Computed volume per atom and density for crystals that contain caesium

The values in the table below are the volume per atom and density of 9 crystals that contain caesium, calculated with PET-OMat-S+D3(BJ) using UPET 0.3.1. Unlike the other columns, the mean atomic mass was not calculated but simply taken from the formula.

<table>
<tr><th>crystal</th><th>structure</th><th>volume per atom (Å³)</th><th>mean atomic mass (u)</th><th>density (g/cm³)</th></tr>
<tr><td>CsSnI3</td><td>P4/mbm</td><td>46.39</td><td>126.46</td><td>4.53</td></tr>
<tr><td>CsTlICl</td><td>P4mm</td><td>45.36</td><td>124.91</td><td>4.57</td></tr>
<tr><td>Cs4ZrHfI7Br5</td><td>P1</td><td>40.64</td><td>116.07</td><td>4.74</td></tr>
<tr><td>Cs4CdAsP</td><td>R3m</td><td>45.82</td><td>107.14</td><td>3.88</td></tr>
<tr><td>Cs2SnPbBr6</td><td>P4/mmm</td><td>40.59</td><td>107.12</td><td>4.38</td></tr>
<tr><td>Cs2Cd3As2Se</td><td>P6/mmm</td><td>62.14</td><td>103.98</td><td>2.78</td></tr>
<tr><td>CsSrI2Cl</td><td>Pm</td><td>45.98</td><td>101.96</td><td>3.68</td></tr>
<tr><td>Cs2SrZnBr6</td><td>I4/m</td><td>34.94</td><td>89.82</td><td>4.27</td></tr>
<tr><td>CsRbMnH6</td><td>F-43m</td><td>18.33</td><td>31.04</td><td>2.81</td></tr>
</table>

No crystal in the table has a density above that of Cs4ZrHfI7Br5, which is 4.74 g/cm³, or below that of Cs2Cd3As2Se, which is 2.78 g/cm³. The density follows the mean atomic mass fairly well, in the sense that crystals whose mean atomic mass is higher mostly have a higher density too.

Not every pair fits, though. CsSnI3 has a mean atomic mass of 126.46 u and Cs4ZrHfI7Br5 one of 116.07 u, so CsSnI3 is the one with the higher mean atomic mass, and still its density of 4.53 g/cm³ is lower than the 4.74 g/cm³ of Cs4ZrHfI7Br5. The lower density of CsSnI3 compared with Cs4ZrHfI7Br5, despite its heavier atoms, comes down to volume. Each atom takes up 46.39 Å³, against 40.64 Å³ for Cs4ZrHfI7Br5, and since density is mean atomic mass over volume per atom, that is the whole explanation. A further case is Cs2Cd3As2Se set against Cs2SrZnBr6. Even though the mean atomic mass of Cs2Cd3As2Se (103.98 u) is higher than that of Cs2SrZnBr6 (89.82 u), its density is lower, at 2.78 g/cm³ compared with 4.27 g/cm³ for Cs2SrZnBr6. Cs2Cd3As2Se is the less dense of the two even though its atoms are heavier, because they take up more room, 62.14 Å³ per atom against 34.94 Å³ for Cs2SrZnBr6. Since density is the mean atomic mass divided by the volume per atom, this accounts for it entirely. The 4 crystals that contain iodine have a mean density of 4.38 g/cm³, while the others average 3.62 g/cm³. For Cs2Cd3As2Se and CsSrI2Cl the mean atomic mass is nearly the same, 103.98 u against 101.96 u, whereas the density differs markedly, 2.78 g/cm³ against 3.68 g/cm³.